Calculated density, minimum direct gap and mean nearest-neighbour distance of crystals that contain silver

This section turns to 10 crystals that contain silver, whose density, minimum direct gap and mean nearest-neighbour distance were computed with TPSS as implemented in VASP and are listed in the table that follows. It should be kept in mind that the mean atomic mass is determined by the formula and is not an outcome of the calculations. The calculations do not indicate whether every crystal listed here can be made, and some of them are so far known only on paper.

```
crystal      structure  mean atomic mass (u)  density (g/cm³)  minimum direct gap (eV)  mean nearest-neighbour distance (Å)
CsRbAgSbCl6      F-43m                 66.07              3.5                    2.460                               2.9002
CsRbAgAsCl6      F-43m                 61.39              3.5                    2.406                               2.7817
Rb2AgBiCl6       Fm-3m                 70.05              3.6                    2.889                               2.9362
CsRbAgBiCl6      F-43m                 74.79              3.8                    2.883                               2.9475
Mg2AlAgSe4       I-42m                 62.42              4.0                    2.014                               2.4872
RbAgO           I4/mmm                 69.78              4.6                    1.653                               2.3360
Ba2AgSb        Heusler                126.07              5.8                    0.649                               3.6111
Ag2GePbTe4        Ama2                125.75              6.7                    0.534                               2.7351
InAgO2            R-3m                 63.67              7.0                    1.016                               2.1203
AgAu3O2           R-3m                121.80             11.3                    1.113                               2.0925
```

On the whole, crystals with a higher density tend to have a smaller minimum direct gap, although the tendency is not without exceptions. The comparison between CsRbAgBiCl6 and CsRbAgAsCl6 does not fit this picture. The density of CsRbAgBiCl6 is 3.8 g/cm³, higher than the 3.5 g/cm³ of CsRbAgAsCl6, but the minimum direct gap of CsRbAgBiCl6 is larger, at 2.883 eV compared with 2.406 eV. Of all the crystals listed, Rb2AgBiCl6 shows the largest minimum direct gap (2.889 eV), while the smallest minimum direct gap belongs to Ag2GePbTe4 (0.534 eV).